**Mean nearest-neighbour distance, density and formation energy of crystals that contain niobium, calculated values**

For 9 crystals that contain niobium, the mean nearest-neighbour distance, density and formation energy listed here were obtained from calculations with SevenNet-l3i5, carried out in SevenNet 0.13.0. It should be understood that the mean atomic mass follows from the formula and is not a calculated result.

```
crystal              mean nearest-neighbour distance (Å)  density (g/cm³)  formation energy (eV/atom)  mean atomic mass (u)
TiNbSi2Ge2 (C2)                                    2.607             6.16                       -0.48                 57.03
Nb2GeC (P3m1)                                      2.145             6.55                        0.02                 67.61
TiNbGe2 (R-3m)                                     2.593             6.72                       -0.34                 71.51
Nb2Pb4O9 (P-3m1)                                   2.149             7.77                       -1.75                 77.24
Sr3Ti2NbO9 (P4/mmm)                                2.140             5.16                       -3.02                 39.70
TaNb2In (P2/c)                                     2.786            10.11                        0.24                120.40
TiNb3Ru5W (Pm)                                     2.626            10.70                       -0.27                101.58
BaZrNbPbO6 (F-43m)                                 2.241             7.08                       -2.56                 62.47
NbNi3 (I4/mmm)                                     2.576             8.99                       -0.30                 67.25
```

The density generally increases with the mean atomic mass. Where the mean atomic mass is higher, the density is for the most part higher too. The tendency does not hold for Nb2GeC and BaZrNbPbO6. With a mean atomic mass of 67.61 u, Nb2GeC lies above BaZrNbPbO6 at 62.47 u, yet the density of Nb2GeC is lower, with 6.55 g/cm³ against 7.08 g/cm³.

Despite having heavier atoms, Nb2GeC has the lower density. Its volume per atom is 17.1 Å³, against 14.7 Å³ for BaZrNbPbO6, and this accounts for the difference. Another departure concerns TiNbGe2 and NbNi3. Although TiNbGe2 possesses the higher mean atomic mass of the two, 71.51 u as opposed to 67.25 u, its density of 6.72 g/cm³ is lower than that of NbNi3, which is 8.99 g/cm³. TiNbGe2 is less dense than NbNi3 despite its heavier atoms. The reason is the larger space each atom occupies in TiNbGe2, 17.7 Å³ as opposed to 12.4 Å³. The highest density in the table belongs to TiNb3Ru5W (10.70 g/cm³). The lowest is that of Sr3Ti2NbO9 (5.16 g/cm³). With respect to mean atomic mass, Nb2GeC and NbNi3 are almost alike, at 67.61 u and 67.25 u. With respect to density, they are not: 6.55 g/cm³ against 8.99 g/cm³. The mean density is 6.48 g/cm³ for the 3 crystals that contain germanium, as against 8.30 g/cm³ for the rest of the table.